The table below collects the electron affinity, ionisation energy and band gap for 18 films that contain oxygen, computed with revTPSS in VASP. Before any of these calculations, the crystal structures had been relaxed with r2SCAN, which is another method.

| crystal | crystal structure | film | electron affinity (eV) | ionisation energy (eV) | band gap (eV) |
|---|---|---|---|---|---|
| SnO2(100) | rutile | 12.1 Å | 6.34 | 8.0 | 1.686 |
| GeSnO4(100) | P-42_1m | 9.2 Å | 6.07 | 7.9 | 1.879 |
| NaIO4(001) | I4_1/a | 11.7 Å | 5.80 | 8.3 | 2.504 |
| GeO2(001) | rutile | 5.8 Å | 5.54 | 8.2 | 2.643 |
| HfSnO4(110) | I4_1md | 9.7 Å | 5.22 | 7.8 | 2.578 |
| SiGeO4(001) | P-42_1m | 16.8 Å | 5.01 | 6.3 | 1.269 |
| Ag2O(111) | Pn-3m | 11.1 Å | 4.50 | 4.9 | 0.371 |
| CaMoO4(001) | I4_1/a | 11.3 Å | 3.90 | 7.4 | 3.468 |
| Ag4WO4(001) | I4/mmm | 9.7 Å | 3.76 | 5.2 | 1.449 |
| SiO2(100) | rutile | 8.4 Å | 3.66 | 8.7 | 4.994 |
| MgTi2O5(001) | Cmcm | 10.0 Å | 3.61 | 6.0 | 2.423 |
| ZrHfO4(010) | Pc | 15.7 Å | 3.33 | 7.2 | 3.919 |
| NaNO2(110) | Imm2 | 14.8 Å | 3.05 | 5.7 | 2.689 |
| HfSiO4(100) | P-42_1m | 4.5 Å | 2.96 | 8.1 | 5.189 |
| ZrO2(100) | P4_2/nmc | 5.4 Å | 1.99 | 4.7 | 2.709 |
| Li2SiO3(110) | Cmc2_1 | 4.7 Å | 1.44 | 5.6 | 4.147 |
| CsClO4(001) | F-43m | 4.0 Å | 1.07 | 6.9 | 5.803 |
| MgSiO3(0001) | R-3 | 13.7 Å | 0.77 | 4.9 | 4.104 |

Broadly, crystals with a larger band gap have a smaller electron affinity, though not every pair follows this. One exception is GeO2(001) against Ag4WO4(001): GeO2(001) has the larger band gap (2.643 eV against 1.449 eV), yet its electron affinity is larger, 5.54 eV against 3.76 eV.